Results for films with (100) faces that contain oxygen: band gap, electron affinity and ionisation energy

The band gap, electron affinity and ionisation energy of 8 films with (100) faces that contain oxygen were computed in GPAW at the PBEsol level and are listed here. The geometries used here were relaxed with PBE in an earlier step.

| crystal | crystal structure | film | band gap (eV) | electron affinity (eV) | ionisation energy (eV) |
|---|---|---|---|---|---|
| SnO2(100) | – | 7 Å, O at the surface | 1.457 | 6.385 | 7.8 |
| HfTiO4(100) | P-42_1m | 7.1 Å | 2.409 | 5.229 | 7.6 |
| ZrHfTi2O8(100) | I-4m2 | 10.2 Å | 2.849 | 4.316 | 7.2 |
| YTaO4(100) | I-4m2 | 4.0 Å | 4.308 | 2.745 | 7.1 |
| AlGaO3(100) | C2/m | 5.9 Å | 2.938 | 3.966 | 6.9 |
| CsClO3(100) | Pmn2_1 | 9.8 Å | 5.160 | 1.062 | 6.2 |
| HfO2(100) | P4_2/nmc | 9.0 Å | 3.126 | 1.956 | 5.1 |
| TiSnPb2O6(100) | I4/m | 5.7 Å | 2.266 | 2.182 | 4.4 |

- SnO2(100) has the largest electron affinity, 6.385 eV, while CsClO3(100) has the smallest, 1.062 eV.
- Where the electron affinity is larger, the ionisation energy is usually higher too.
- Compare TiSnPb2O6(100) with CsClO3(100): the electron affinity is 2.182 eV against 1.062 eV, while the ionisation energy is 4.4 eV against 6.2 eV, so TiSnPb2O6(100) has the lower ionisation energy despite the larger electron affinity.